For 6 crystals of space group P6_222 that contain germanium, the table gives the volume per atom and lattice parameter c. The values come from calculations with PET-OMat-S, carried out in UPET 0.3.1.

| crystal | volume per atom (Å³) | c (Å) |
|---|---|---|
| GeSe2 | 36.0 | 7.41 |
| VGe2 | 14.9 | 6.58 |
| GeS2 | 30.2 | 7.03 |
| TaGe2 | 16.5 | 6.78 |
| NbGe2 | 16.5 | 6.80 |
| TiGe2 | 16.2 | 6.75 |

The lattice parameter c and the volume per atom mostly rise together in this table. The volume per atom is largest for GeSe2 (36.0 Å³). It is smallest for VGe2 (14.9 Å³).